Calculated Young's modulus, volume per atom and minimum optical phonon frequency for crystals of space group C2

For 14 crystals of space group C2, we calculated the Young's modulus, volume per atom and minimum optical phonon frequency with PET-OMat-S, running UPET 0.3.1. Here is what came out. The mean atomic mass is not a calculated result. It follows directly from the formula.

| crystal | Young's modulus (GPa) | mean atomic mass (u) | volume per atom (Å³) | min. optical phonon at Γ (cm⁻¹) |
|---|---|---|---|---|
| Si3Ge3N8 | 318.7 | 30 | 10.671 | 180.62 |
| Sc3Al2InN6 | 315.1 | 32 | 10.777 | 153.09 |
| TaCrP8 | 166.2 | 48 | 16.070 | 122.53 |
| Ta2NbSi3Ge3 | 269.8 | 84 | 15.576 | 99.27 |
| Ge3Sn3N8 | 169.3 | 49 | 13.485 | 82.92 |
| V2MnAuO7 | 86.1 | 42 | 13.666 | 82.45 |
| Si5Ge7 | 114.2 | 54 | 20.159 | 74.16 |
| AlGa2In3P6 | 95.0 | 58 | 23.510 | 73.08 |
| TaAlAs | 192.8 | 94 | 16.445 | 65.69 |
| Al2Cu2Te3S | 64.2 | 74 | 25.341 | 55.43 |
| Cu3Pt7 | 158.8 | 156 | 14.672 | 51.29 |
| Ga2In4SbAs5 | 67.8 | 91 | 28.713 | 49.57 |
| Hf3Ge3N8 | 108.7 | 62 | 12.771 | 49.26 |
| K2Hg3Ge2Te8 | 12.5 | 123 | 38.906 | 17.36 |

Si3Ge3N8 comes out on top for Young's modulus with 318.7 GPa, while K2Hg3Ge2Te8 sits at the bottom with 12.5 GPa. On the whole, the Young's modulus follows the minimum optical phonon frequency upward, although some crystals may not fit the trend. A case that breaks the pattern is V2MnAuO7 next to Cu3Pt7. Its minimum optical phonon frequency is higher, 82.45 cm⁻¹ compared with 51.29 cm⁻¹, and still its Young's modulus is lower, 86.1 GPa compared with 158.8 GPa. For the 4 crystals that contain nitrogen, the Young's modulus comes to 228.0 GPa on average, against 122.7 GPa for the remaining ones.